### Computed surface energy and minimum direct gap for a set of films that contain sodium

For 12 films that contain sodium, the table reports the surface energy and minimum direct gap. All entries come from PBE calculations that we run in GPAW 26.7.0.

```
crystal         crystal structure    film  surface energy (J/m²)  minimum direct gap (eV)
Na4AgCl5(100)                Immm   4.0 Å                   0.18                    3.603
NaAuO2(100)                  C2/m   6.0 Å                   0.18                    1.468
Na3PSe4(100)              P-42_1c   7.4 Å                   0.20                    1.975
Na3AsSe4(100)             P-42_1c  18.6 Å                   0.21                    0.712
KNaTe(001)                   Pnma  18.8 Å                   0.27                    1.829
NaNO2(010)                   Imm2   8.2 Å                   0.31                    1.837
Na4SnS4(001)              P-42_1c   7.0 Å                   0.35                    2.072
Na2S(010)                    Pnma   8.6 Å                   0.39                    1.896
NaVO3(001)                   C2/c  11.2 Å                   0.41                    2.915
K4NaCl5(100)                 C2/m   6.4 Å                   0.42                    3.017
NaBiTe2(11-20)               R-3m   6.8 Å                   0.44                    0.521
NaYS2(11-20)                 R-3m   6.0 Å                   0.91                    1.691
```

No systematic connection between minimum direct gap and surface energy appears in these data. The 3 crystals that contain sulfur have a mean surface energy of 0.55 J/m², and the remaining ones a mean surface energy of 0.29 J/m².